**Point defects in crystals that contain selenium, calculated defect formation energy and density of states near the Fermi level**

We calculated defect formation energy and density of states near the Fermi level for 18 point defects in crystals that contain selenium with PBE+D3(BJ). VASP 6.6.1 was used for all runs. The results are listed below.

| crystal | crystal structure | defect | defect formation energy (eV) | DOS within 0.4 eV of the Fermi level (states/eV per atom) |
|---|---|---|---|---|
| Zr2Pt3Se7S3 | P3m1 | Zr vacancy (next to 6 Se), cell of 44 atoms | 6.95 | 0.318 |
| NbW2MoSe8 | Pmm2 | W vacancy (site 1 of 2), cell of 23 atoms | 4.87 | 0.617 |
| TaNbSe3S | P3m1 | Ta vacancy, cell of 23 atoms | 4.01 | 0.585 |
| TaMo3Se2S6 | Imm2 | S vacancy (next to 3 Mo), cell of 23 atoms | 3.52 | 0.308 |
| ZrHf2Te3Se3 | P3m1 | Te vacancy (site 3 of 3), cell of 35 atoms | 3.24 | 0.327 |
| TaSeS | P6_3mc | S vacancy, cell of 23 atoms | 3.24 | 0.497 |
| Pt3Se4S2 | P3m1 | Pt vacancy (site 2 of 3), cell of 35 atoms | 2.81 | 0.316 |
| TiSnSe4 | P-3m1 | Se vacancy (next to 3 Ti), cell of 23 atoms | 2.56 | 0.390 |
| TaSnSe4 | P2/m | Sn vacancy, cell of 23 atoms | 2.04 | 0.380 |
| Pt3Se5S | P3m1 | S-on-Pt antisite (site 1 of 3), cell of 36 atoms | 1.95 | 0.255 |
| Pt2TeSe3 | P-3m1 | Se-on-Pt antisite (site 1 of 3), cell of 36 atoms | 1.47 | 0.330 |
| GeSnSe4 | P2/m | Se-on-Ge antisite, +1.5% biaxial strain in the (100) plane, cell of 24 atoms | 0.71 | 0.212 |
| Sn2TeSe2S | P3m1 | Te vacancy, cell of 23 atoms | 0.63 | 0.307 |
| NbMoSe2S2 | P-6m2 | Se-on-S antisite, cell of 24 atoms | 0.37 | 0.395 |
| TaVSe4 | P-6m2 | V-on-Ta antisite, −0.8% biaxial strain in the (0001) plane, cell of 24 atoms | 0.31 | 0.546 |
| VMoSe2S2 | P3m1 | H interstitial, cell of 25 atoms | -0.11 | 0.238 |
| TaWSe2S2 | P3m1 | S-on-Se antisite (next to 3 W), cell of 24 atoms | -0.51 | 0.348 |
| TaMoSe2S2 | P3m1 | S-on-Se antisite (next to 3 Ta), cell of 24 atoms | -0.64 | 0.352 |

For these crystals, the density of states near the Fermi level and the defect formation energy appear unrelated. The highest defect formation energy is found for the Zr vacancy in Zr2Pt3Se7S3, with 6.95 eV. The lowest is found for the S-on-Se antisite in TaMoSe2S2, with -0.64 eV. The Zr vacancy in Zr2Pt3Se7S3 and the Pt vacancy in Pt3Se4S2 are close in density of states near the Fermi level (0.318 states/eV per atom, 0.316 states/eV per atom) but not in defect formation energy (6.95 eV, 2.81 eV). The defects are neutral. Their energies are for atoms exchanged with the pure elements.